Crystals of two elements: volume per atom and Grüneisen parameter

Here are 14 crystals of two elements. We calculated their volume per atom and Grüneisen parameter with PET-OMAD-S, using UPET. The mean atomic mass isn't a calculated result. It follows straight from the formula.

| crystal | volume per atom (Å³) | Grüneisen parameter at 300 K | mean atomic mass (u) |
|---|---|---|---|
| MgO (P4_2/mnm) | 12.5 | 0.59 | 20.2 |
| TcSi (P2_13) | 13.2 | 1.76 | 62.5 |
| VW (Fd-3m) | 14.4 | 1.51 | 117.4 |
| GaMo3 (Pm-3n) | 14.8 | 1.73 | 89.4 |
| VW3 (Fm-3m) | 15.0 | 1.63 | 150.6 |
| W2Mo (I4/mmm) | 15.6 | 1.79 | 154.5 |
| ScRh (CsCl type) | 16.1 | 1.76 | 73.9 |
| InRh (CsCl type) | 16.2 | 2.36 | 108.9 |
| ZrSi2 (Cmcm) | 16.3 | 1.50 | 49.1 |
| AlP (zinc blende) | 20.5 | 0.41 | 29.0 |
| ZrS2 (Fd-3m) | 22.6 | 0.58 | 51.8 |
| Si3Sn (Fmm2) | 24.5 | 0.49 | 50.7 |
| Mg3Sb2 (C2/m) | 25.7 | 1.49 | 63.3 |
| K3As (P6_3/mmc) | 36.5 | 1.44 | 48.1 |

The Grüneisen parameter runs from 0.41 for AlP up to 2.36 for InRh. Put the mean atomic mass next to the Grüneisen parameter. Mostly, when one goes up, so does the other.

But look at VW and TcSi. VW has the higher mean atomic mass, 117.4 u against 62.5 u. Yet its Grüneisen parameter is smaller: 1.51 against 1.76. Same thing with VW3 and ScRh. Look at mean atomic mass first. VW3 is at 150.6 u and ScRh is at 73.9 u, so VW3 has the higher mean atomic mass. Now Grüneisen parameter. VW3 is at 1.63 and ScRh is at 1.76. So the Grüneisen parameter of VW3 is smaller.